Calculations with SevenNet-0+D3(BJ) in SevenNet gave the mean nearest-neighbour distance and surface energy listed here for 7 films with (10-10) faces.

```
crystal            crystal structure    film  mean nearest-neighbour distance (Å)  surface energy (J/m²)
CdTe(10-10)                 wurtzite  12.1 Å                               2.7883                   0.31
BP(10-10)                   wurtzite  11.1 Å                               1.9134                   1.57
ZnTe(10-10)                 wurtzite  11.1 Å                               2.5977                   0.41
AlAs(10-10)                 wurtzite  17.4 Å                               2.4354                   0.77
SiGe2Pb3C6(10-10)               P31m  15.6 Å                               2.0261                   0.83
MgO(10-10)                  wurtzite  11.4 Å                               1.9335                   1.63
AlN(10-10)                  wurtzite   8.1 Å                               1.8193                   2.53
```

Crystals with a larger mean nearest-neighbour distance mostly have a lower surface energy. MgO(10-10) and BP(10-10) go against this tendency. The mean nearest-neighbour distance of MgO(10-10) is larger (1.9335 Å against 1.9134 Å), yet its surface energy is higher: 1.63 J/m² against 1.57 J/m². The mean nearest-neighbour distance is largest for CdTe(10-10) (2.7883 Å) and smallest for AlN(10-10) (1.8193 Å).